A table of maximum atomic spin moments for crystals of three elements

For 14 crystals of three elements, the maximum atomic spin moments were calculated with LDA, using FLEUR. The results are gathered in the table below. Before these calculations, the structures had been relaxed with another method, PBE. The column with the mean atomic mass is not calculated. Its values follow from the formula of each crystal.

| crystal | structure | mean atomic mass (u) | max. spin moment of an atom (μB) |
|---|---|---|---|
| V3InN4 | Pm-3m | 40 | 0.8 |
| FeCo2Si | Heusler | 50 | 2.6 |
| Mn6SiGe | P4/mmm | 54 | 1.8 |
| CoNiCu2 | P3m1 | 61 | 1.6 |
| Co3SnC | Pm-3m | 62 | 0.3 |
| TiNbCo4 | F-43m | 63 | 0.0 |
| TiCo4Mo | F-43m | 63 | 0.0 |
| Mn2TeS | P-6m2 | 67 | 3.8 |
| PrRh3C2 | P6/mmm | 79 | 2.0 |
| Mn2TeSe | P-4m2 | 79 | 4.3 |
| Fe9CoPt2 | P4/mmm | 79 | 2.7 |
| Co2AgSn | F-43m | 86 | 1.5 |
| Ru6SiGe | P4/mmm | 88 | 0.0 |
| NiCu2Ir | P3m1 | 95 | 0.0 |

The 3 crystals that contain manganese have a mean maximum atomic spin moment of 3.3 μB, while the others average 1.0 μB. Knowing the mean atomic mass of a crystal here tells us little about its maximum atomic spin moment.